Results for crystals that contain lead: mean nearest-neighbour distances

Here the calculated mean nearest-neighbour distances are shown for 8 crystals that contain lead. The values come from r2SCAN calculations carried out in the unnamed code. The mean atomic mass is taken from the formula of each crystal and does not come from the calculations.

```
crystal,structure,mean nearest-neighbour distance (Å),mean atomic mass (u)
SnPbSe2,P4/mmm,3.0495,121
Pb7SeS6,C2/m,2.9861,123
Cd3PbS4,Pm-3m,2.7964,84
Hg3PbS4,P-43m,2.6121,117
Pb2Se3S,Fmm2,2.5870,114
Ta2SiGe4Pb,P-42m,2.4940,111
Zr2Pb3O7,I4/mmm,2.1969,76
Ti2SnPbO6,P4/mmm,2.1219,52
```

Across most of the table, the crystals with a larger mean nearest-neighbour distance are also the ones with a higher mean atomic mass. Pb2Se3S and Cd3PbS4 are one counterexample. The mean nearest-neighbour distance of Cd3PbS4 (2.7964 Å) is larger than that of Pb2Se3S (2.5870 Å), but the mean atomic mass of Cd3PbS4 (84 u) is lower than that of Pb2Se3S (114 u). At 3.0495 Å, the mean nearest-neighbour distance of SnPbSe2 is the largest in this set, while Ti2SnPbO6 has the smallest mean nearest-neighbour distance, 2.1219 Å.